The table below lists the formation energy, volume per atom and density of 10 crystals of space group C2/m, which I calculated with PBE in GPAW 26.7.0. I derived the mean atomic mass from the chemical formula, not from the calculations.

```
crystal     formation energy (eV/atom)  volume per atom (Å³)  density (g/cm³)  mean atomic mass (u)
TaNbC2                          -0.650                 11.22           11.024                  74.5
Pd3Bi2Se2                       -0.355                 22.68            9.361                 127.9
Ni2Cu3                           0.029                 11.50            8.892                  61.6
Fe7Ni                            0.006                 11.66            8.004                  56.2
Ti3Mo4                          -0.097                 15.92            7.857                  75.3
Zr3Hf2Se10                      -1.026                 22.24            7.069                  94.7
TaNb3O8                         -2.551                 11.94            6.813                  49.0
Ti2SiTe6                        -0.442                 28.21            5.816                  98.8
CrMoB8                          -0.221                  7.99            4.871                  23.4
NaAuBr3                         -0.796                 32.29            4.728                  91.9
```

NaAuBr3 has the largest volume per atom in the table, at 32.29 Å³, while the smallest volume per atom, 7.99 Å³, belongs to CrMoB8. In general, the volume per atom is larger where the mean atomic mass is higher, though not in every case. For TaNbC2 and TaNb3O8, the trend is reversed: TaNbC2 has the higher mean atomic mass of the two (74.5 u and 49.0 u), but the volume per atom of TaNbC2 (11.22 Å³) is smaller than that of TaNb3O8 (11.94 Å³).